For 6 films with (10-11) faces that contain oxygen, we calculated the ionisation energy, minimum direct gap and electron affinity using HSE06 as implemented in VASP, and the results are collected here. Before the calculations, the structures were relaxed using PBEsol.

| crystal | crystal structure | film | ionisation energy (eV) | minimum direct gap (eV) | electron affinity (eV) |
|---|---|---|---|---|---|
| TiZnO3(10-11) | R-3 | 8.4 Å | 7.80 | 4.458 | 3.4 |
| SiO2(10-11) | – | 14 Å, O at the surface | 8.10 | 3.930 | 4.2 |
| TiO2(10-11) | P6_222 | 3.9 Å | 8.51 | 4.275 | 4.2 |
| Si6SeO11(10-11) | – | 14 Å, Se at the surface | 6.82 | 2.523 | 4.3 |
| Si6SO11(10-11) | – | 14 Å, S at the surface | 7.25 | 2.394 | 4.9 |
| Ag6TeO6(10-11) | R-3 | 10.0 Å | 6.30 | 1.268 | 5.1 |

Crystals with a larger electron affinity tend to have a smaller minimum direct gap. Ag6TeO6(10-11) shows the largest electron affinity in the table, at 5.1 eV, while TiZnO3(10-11) shows the smallest, at 3.4 eV.